### Films with (100) faces: surface energy and mean nearest-neighbour distance

All values in the following table come from PBEsol calculations in GPAW 26.7.0 and give the surface energy and mean nearest-neighbour distance of 10 films with (100) faces.

| crystal | crystal structure | film | surface energy (J/m²) | mean nearest-neighbour distance (Å) |
|---|---|---|---|---|
| Te(100) | Cmmm | 9.0 Å | 0.36 | 3.087 |
| YPt(100) | Pnma | 10.4 Å | 1.48 | 2.830 |
| NaAs(100) | P2_12_12_1 | 11.8 Å | 0.54 | 2.683 |
| TaMo(100) | Cmmm | 8.0 Å | 3.47 | 2.654 |
| NaAlGe(100) | P4/nmm | 4.2 Å | 0.65 | 2.639 |
| Zr2SiGe(100) | Pmn2_1 | 3.8 Å | 1.94 | 2.603 |
| ScSi(100) | Cmcm | 7.9 Å | 2.06 | 2.557 |
| Al2CuAu(100) | P2_1/m | 6.2 Å | 1.33 | 2.497 |
| SiO2(100) | rutile | 10.5 Å | 1.31 | 1.749 |
| SiGeO4(100) | Pmn2_1 | 5.6 Å | 1.28 | 1.725 |

TaMo(100) shows the highest surface energy in this set, 3.47 J/m², and Te(100) the lowest, 0.36 J/m². Knowing the surface energy of a crystal here does not tell you much about its mean nearest-neighbour distance, since the two are not related in any obvious way. Al2CuAu(100) and SiO2(100) have nearly the same surface energy, 1.33 J/m² and 1.31 J/m², yet their mean nearest-neighbour distance differs clearly, at 2.497 Å and 1.749 Å.